For each of 10 crystals that contain aluminium, the table gives the formation energy and minimum optical phonon frequency, computed with MACE-MPA-0 using the MACE code.

<table>
<tr><th>crystal</th><th>formation energy (eV/atom)</th><th>min. optical phonon at Γ (cm⁻¹)</th></tr>
<tr><td>YAlN2 (P4/nmm)</td><td>-1.2577</td><td>-320.75</td></tr>
<tr><td>BaZrAl2O6 (R32)</td><td>-2.9800</td><td>-249.48</td></tr>
<tr><td>Li2AlRhO4 (P-3m1)</td><td>-1.8688</td><td>-190.49</td></tr>
<tr><td>LaNbAl2O7 (Cmcm)</td><td>-3.0321</td><td>-162.54</td></tr>
<tr><td>Sr2AlBiO6 (P4/mmm)</td><td>-2.3183</td><td>-78.59</td></tr>
<tr><td>AlGaSe3 (R-3)</td><td>-0.5829</td><td>39.95</td></tr>
<tr><td>ScTaAlGa (Pmm2)</td><td>-0.3301</td><td>74.11</td></tr>
<tr><td>AlGa2N3 (P6_3mc)</td><td>-0.8393</td><td>75.84</td></tr>
<tr><td>Ti4AlInP2 (P-6m2)</td><td>-0.6895</td><td>80.75</td></tr>
<tr><td>AlCu2Ag (Heusler)</td><td>-0.0643</td><td>132.96</td></tr>
</table>

AlCu2Ag has the highest formation energy in the table, -0.0643 eV/atom, and LaNbAl2O7 the lowest formation energy, -3.0321 eV/atom. As a loose trend, the minimum optical phonon frequency is higher in those crystals whose formation energy is higher. The comparison of YAlN2 with LaNbAl2O7 goes against the trend. With -1.2577 eV/atom to -3.0321 eV/atom, YAlN2 has the higher formation energy, but with -320.75 cm⁻¹ to -162.54 cm⁻¹, its minimum optical phonon frequency is the lower of the two. A further exception comes from AlGaSe3 and AlGa2N3. The formation energy of AlGaSe3 is higher, -0.5829 eV/atom compared with -0.8393 eV/atom, but its minimum optical phonon frequency of 39.95 cm⁻¹ is lower than the 75.84 cm⁻¹ found for AlGa2N3. In the table of phonon frequencies, a negative value stands for an imaginary frequency, which means the structure is not stable in this form.